Here you find 8 films that contain nitrogen with their minimum direct gap and ionisation energy, all calculated with rev-vdW-DF2 using VASP. All calculations start from structures relaxed with another method, PBEsol.

| crystal | crystal structure | film | minimum direct gap (eV) | ionisation energy (eV) |
|---|---|---|---|---|
| Sc2InN3(10-10) | P-3m1 | 14.0 Å | 0.296 | 4.0 |
| Y2ScGaN4(010) | Cm | 8.1 Å | 0.591 | 3.7 |
| Si2GeN4(010) | P2_1/m | 4.4 Å | 0.753 | 6.1 |
| Sc2GaN3(10-10) | P-3m1 | 8.1 Å | 0.925 | 4.5 |
| Li3Mg4CuN4(101) | – | 12 Å, Cu at the surface | 1.076 | 3.6 |
| LiMgN(101) | – | 12 Å, Li at the surface | 1.177 | 3.4 |
| ScInN2(010) | Pmmn | 4.6 Å | 1.736 | 4.3 |
| LiSiNO(100) | Pca2_1 | 13.0 Å | 3.707 | 6.2 |

Among these crystals, knowing the minimum direct gap tells me little about the ionisation energy. The ionisation energy ranges from 3.4 eV for LiMgN(101) up to 6.2 eV for LiSiNO(100).